For 9 crystals of space group P4mm, we calculated density and lattice parameter a with PBE+D3(BJ) as implemented in Quantum ESPRESSO 7.5, and the results are collected below.

| crystal | density (g/cm³) | a (Å) |
|---|---|---|
| AuSbO2 | 9.89 | 3.7477 |
| MgGeO2 | 3.61 | 3.7701 |
| NaBiO2 | 7.23 | 4.1262 |
| AgPO2 | 5.80 | 3.2474 |
| LiBiO2 | 7.47 | 3.9438 |
| KBiO2 | 6.67 | 4.2616 |
| AuSbSe2 | 8.18 | 5.1125 |
| InBiO2 | 8.18 | 3.8796 |
| Ba2HgSnH8 | 5.91 | 4.0862 |

Looking at the lattice parameter a, AuSbSe2 sits at the top with 5.1125 Å, while AgPO2 is at the bottom with 3.2474 Å. The lattice parameter a and the density appear to vary independently across this table. AuSbO2 and MgGeO2 have nearly the same lattice parameter a (3.7477 Å and 3.7701 Å), but clearly different densities: 9.89 g/cm³ against 3.61 g/cm³.